## Overview of point defects in crystals that contain silicon with calculated maximum shift of a host atom and defect formation energy

The table lists the maximum shift of a host atom and defect formation energy of 8 point defects in crystals that contain silicon, calculated with PET-OMat-S in UPET.

| crystal | crystal structure | defect | max. shift of a host atom (Å) | defect formation energy (eV) |
|---|---|---|---|---|
| RuSi | P2_13 | Si-on-Ru antisite, cell of 32 atoms | 0.22 | 0.4 |
| MnSi | P2_13 | Si-on-Mn antisite, cell of 32 atoms | 0.17 | 2.7 |
| ScInSiGeO7 | P1 | H interstitial, cell of 34 atoms | 0.79 | 0.4 |
| NaAlSi | P4/nmm | Al-on-Na antisite, cell of 24 atoms | 0.11 | 1.4 |
| HfTi3Si4 | Pm | Si vacancy (site 3 of 4), cell of 31 atoms | 0.13 | 2.5 |
| Si2GeN4 | P2_1/m | Si interstitial, cell of 29 atoms | 2.37 | 3.6 |
| Si5SnC6 | C2 | C interstitial, cell of 37 atoms | 0.61 | 4.9 |
| TiTa3Si8 | C222 | Ta vacancy (10-fold site), cell of 23 atoms | 0.18 | 3.5 |

The maximum shift of a host atom ranges from 0.11 Å for the Al-on-Na antisite in NaAlSi to 2.37 Å for the Si interstitial in Si2GeN4. We find no clear link between the maximum shift of a host atom and the defect formation energy in this set. The defect energies refer to neutral defects, with atoms exchanged with the pure elements.